I calculated the Young's modulus and basal-plane phonon-limited resistivity at 300 K of 9 crystals that contain copper with PBEsol. The program used was the unnamed code. The results are collected in the table.

```
crystal           Young's modulus (GPa)  basal-plane phonon-limited resistivity at 300 K (μΩ cm)
Al3NiCuIr (P4mm)                  235.0                                                     8.96
Nb4Cu3 (P6/mmm)                   198.2                                                    67.63
Ta2CuW (P4/mmm)                   194.1                                                    29.81
Ta3Cu2 (I4/mmm)                   193.2                                                    17.05
CuMo (P4/mmm)                     174.9                                                     7.87
TiCu2 (P6/mmm)                    171.4                                                    28.27
InNi2Cu (I4/mmm)                  162.7                                                     6.16
Al3Cu (P4/mmm)                    135.1                                                     3.58
AlCu (R-3m)                       121.4                                                     5.26
```

In most cases, a higher Young's modulus goes with a higher basal-plane phonon-limited resistivity at 300 K. Comparing Al3NiCuIr and Ta2CuW shows an exception. The Young's modulus is higher for Al3NiCuIr (235.0 GPa) than for Ta2CuW (194.1 GPa). The basal-plane phonon-limited resistivity at 300 K, however, is lower for Al3NiCuIr (8.96 μΩ cm) than for Ta2CuW (29.81 μΩ cm).